## Calculated effective electron mass, mean nearest-neighbour distance and band gap of sheets that contain antimony

We report the effective electron mass, mean nearest-neighbour distance and band gap of 8 sheets that contain antimony, calculated at the rVV10 level with the unnamed code.

| crystal | form | electron mass (mₑ) | mean nearest-neighbour distance (Å) | band gap (eV) |
|---|---|---|---|---|
| InSbS | 2 layers | 0.198 | 2.672 | 1.278 |
| Sb6Te4Se4S | 2 layers | 0.099 | 2.948 | 0.357 |
| BiSbTeSe2 | single layer | 0.092 | 2.953 | 0.795 |
| Bi3SbTe6 | 2 layers | 0.080 | 3.116 | 0.452 |
| Bi3SbTe5Se | single layer | 0.093 | 3.035 | 0.821 |
| ScSbTe2Se | single layer | 0.257 | 2.891 | 0.896 |
| MnSb2F12 | 2 layers | 0.773 | 1.950 | 1.153 |
| ScGe2SbS5 | single layer | 3.080 | 2.674 | 0.954 |

We find the smallest effective electron mass for Bi3SbTe6, 0.080 mₑ, and the largest for ScGe2SbS5, 3.080 mₑ. A larger effective electron mass mostly goes with a smaller mean nearest-neighbour distance, though not in every case. An exception is Bi3SbTe5Se, whose effective electron mass of 0.093 mₑ exceeds that of BiSbTeSe2 (0.092 mₑ), yet whose mean nearest-neighbour distance (3.035 Å) is larger than that of BiSbTeSe2 (2.953 Å). A mean effective electron mass of 0.124 mₑ is found for the 5 crystals that contain tellurium. The remaining crystals average 1.350 mₑ.